Calculated volume per atom, elastic constant C44 and maximum zone-centre phonon frequency without LO shift of crystals that contain chromium

The table lists volume per atom, elastic constant C44 and maximum zone-centre phonon frequency without LO shift for 14 crystals that contain chromium, calculated with PET-OMat-S in UPET. The atomic mass column needs no calculation. Each value derives from the formula.

| crystal | volume per atom (Å³) | C44 (GPa) | max. phonon at Γ, no LO shift (cm⁻¹) | mean atomic mass (u) |
|---|---|---|---|---|
| HfCrWC3 (P3m1) | 10.51 | 195.2 | 647.10 | 75 |
| CrMo3N4 (P-6m2) | 9.61 | 187.6 | 598.52 | 49 |
| TaNbCrN3 (P3m1) | 10.15 | 152.4 | 541.45 | 61 |
| Ta2CrC2 (R-3m) | 11.89 | 122.7 | 639.34 | 88 |
| Mn8Cr (I4/mmm) | 11.23 | 112.6 | 257.04 | 55 |
| CrGaFeCo (F-43m) | 12.39 | 105.7 | 260.80 | 59 |
| MgCr4CoO8 (F-43m) | 10.91 | 97.7 | 649.39 | 30 |
| CrFe2Ni (P4mm) | 11.20 | 90.6 | 305.04 | 56 |
| Sr2ZrCrO6 (P4/mmm) | 13.20 | 81.1 | 758.57 | 41 |
| Nb4CrN5 (I4/mmm) | 10.69 | 72.7 | 568.00 | 49 |
| CrRuN2 (P3m1) | 11.04 | 30.1 | 602.86 | 45 |
| CrAu7 (Fm-3m) | 17.60 | 28.2 | 165.47 | 179 |
| Cr4AlPbC2 (P-6m2) | 12.59 | 25.1 | 620.96 | 58 |
| CrMoS6 (Fm-3m) | 24.10 | 7.5 | 457.43 | 43 |

The elastic constant C44 ranges from 7.5 GPa for CrMoS6 to 195.2 GPa for HfCrWC3. A larger volume per atom mostly comes with a lower elastic constant C44. Not every pair follows the rule. The volume per atom of Ta2CrC2 is larger than that of Nb4CrN5, 11.89 Å³ against 10.69 Å³, yet its elastic constant C44, 122.7 GPa, is higher than that of Nb4CrN5, 72.7 GPa. The crystals HfCrWC3 and Nb4CrN5 have nearly the same volume per atom, 10.51 Å³ and 10.69 Å³, but clearly different elastic constants C44, 195.2 GPa and 72.7 GPa.